The table below lists the surface energy, band gap, electron affinity and mean nearest-neighbour distance of 13 films with (10-10) faces, calculated with r2SCAN in the unnamed plane-wave code.

| crystal | crystal structure | film | surface energy (J/m²) | band gap (eV) | electron affinity (eV) | mean nearest-neighbour distance (Å) |
|---|---|---|---|---|---|---|
| BaCl2(10-10) | P-62m | 20.7 Å | 0.320 | 5.181 | 2.01 | 3.107 |
| CdTe(10-10) | wurtzite | 16.2 Å | 0.241 | 1.568 | 3.97 | 2.800 |
| CdSe(10-10) | wurtzite | 11.4 Å | 0.326 | 1.568 | 4.39 | 2.602 |
| In2S3(10-10) | R-3c | 7.6 Å | 0.332 | 1.925 | 4.71 | 2.477 |
| Zn2CdSe3(10-10) | P6_3mc | 7.1 Å | 0.318 | 1.939 | 3.89 | 2.435 |
| AlAs(10-10) | wurtzite | 13.9 Å | 0.759 | 1.835 | 3.75 | 2.424 |
| ZnHgS2(10-10) | P6_3mc | 6.8 Å | 0.332 | 1.292 | 4.45 | 2.320 |
| GaP(10-10) | wurtzite | 10.0 Å | 0.782 | 1.669 | 3.79 | 2.312 |
| Sc2InN3(10-10) | P-3m1 | 11.2 Å | 3.051 | 0.464 | 3.27 | 2.126 |
| Mg3Zn2CdO6(10-10) | P31m | 14.9 Å | 1.294 | 2.083 | 3.93 | 1.959 |
| K2Ge2Pb2O7(10-10) | P-3 | 10.0 Å | 0.670 | 2.810 | 2.14 | 1.955 |
| MgZnO2(10-10) | R-3m | 4.3 Å | 2.134 | 1.229 | 2.92 | 1.887 |
| SiO2(10-10) | P3_121 | 11.6 Å | 2.716 | 3.224 | 4.41 | 1.578 |

The band gap ranges from 0.464 eV for Sc2InN3(10-10) to 5.181 eV for BaCl2(10-10). There is no obvious connection between the band gap and the surface energy of these crystals.